### Computed maximum atomic spin moment and distance to the site's neighbours of point defects in crystals that contain gold

The table lists the maximum atomic spin moment and distance to the site's neighbours of 8 point defects in crystals that contain gold, calculated with r2SCAN in the unnamed code.

```
crystal   crystal structure                      defect  max. spin moment of an atom (μB)  mean distance to neighbours (Å)
NbAu2                P6/mmm   V-doped, cell of 27 atoms                              2.29                             2.98
TiAu2                I4/mmm  Zn-doped, cell of 27 atoms                              0.55                             2.80
Au5Sn                   R32   V-doped, cell of 24 atoms                              2.80                             2.92
CsAuBr3              I4/mmm  Te-doped, cell of 30 atoms                              0.31                             2.53
In4Co7Au               P2/m  Al-doped, cell of 24 atoms                              2.21                             2.74
CsAuO                I4/mmm                     8.33% F                              0.16                             2.72
AuPO4                  C2/c  Ge-doped, cell of 36 atoms                              0.57                             1.79
AuSn              NiAs type  Cr-doped, cell of 32 atoms                              3.78                             2.83
```

Where the distance to the site's neighbours is larger, the maximum atomic spin moment is usually larger too. Take V-doped NbAu2 and Cr-doped AuSn. The distance to the site's neighbours of V-doped NbAu2 is larger, 2.98 Å against 2.83 Å, but its maximum atomic spin moment, 2.29 μB, is smaller than that of Cr-doped AuSn, 3.78 μB. CsAuO with 8.33% F is a further exception when compared with Ge-doped AuPO4. Its distance to the site's neighbours is larger, 2.72 Å versus 1.79 Å, but its maximum atomic spin moment is smaller, 0.16 μB versus 0.57 μB. The distance to the site's neighbours is largest for V-doped NbAu2, with 2.98 Å, and smallest for Ge-doped AuPO4, with 1.79 Å. Although their distance to the site's neighbours is almost equal (2.80 Å for Zn-doped TiAu2, 2.83 Å for Cr-doped AuSn), the two crystals differ markedly in maximum atomic spin moment, with 0.55 μB and 3.78 μB.